Data on density, effective electron mass and effective hole mass for crystals that contain oxygen

Using GPAW 26.7.0 with MS2, we calculated the density, effective electron mass and effective hole mass of 10 crystals that contain oxygen, and the results are collected in the table.

\begin{tabular}{lrrrr}
\hline
crystal & structure & density (g/cm³) & electron mass (mₑ) & hole mass (mₑ) \\
\hline
HfSnO3 & cubic perovskite & 8.235 & 0.238 & 0.373 \\
SiGe2SnO8 & P-1 & 6.019 & 0.254 & 1.370 \\
HfSnO4 & P-4m2 & 8.924 & 0.289 & 1.509 \\
InBO3 & R-3c & 5.494 & 0.424 & 1.540 \\
GeO2 & P4\_12\_12 & 3.951 & 0.440 & 2.647 \\
LuBO3 & R-3c & 6.915 & 0.461 & 1.290 \\
SiO2 & P4\_12\_12 & 2.318 & 0.517 & 1.966 \\
ScAgO2 & R-3m & 5.569 & 0.588 & 0.645 \\
TiSiO4 & Cmmm & 4.208 & 0.868 & 1.752 \\
YAlO3 & R-3c & 5.378 & 1.051 & 0.951 \\
\hline
\end{tabular}

Among all entries, HfSnO4 shows the highest density (8.924 g/cm³) and SiO2 the lowest (2.318 g/cm³). Across the table, effective hole mass mostly falls as density increases, so a higher density tends to mean a smaller effective hole mass. HfSnO4 and ScAgO2 run against this tendency: HfSnO4 has the higher density of the two (8.924 g/cm³ against 5.569 g/cm³), yet its effective hole mass is larger (1.509 mₑ against 0.645 mₑ). Crystals that contain tin, 3 in all, reach a mean density of 7.726 g/cm³. The remaining ones come to 4.833 g/cm³.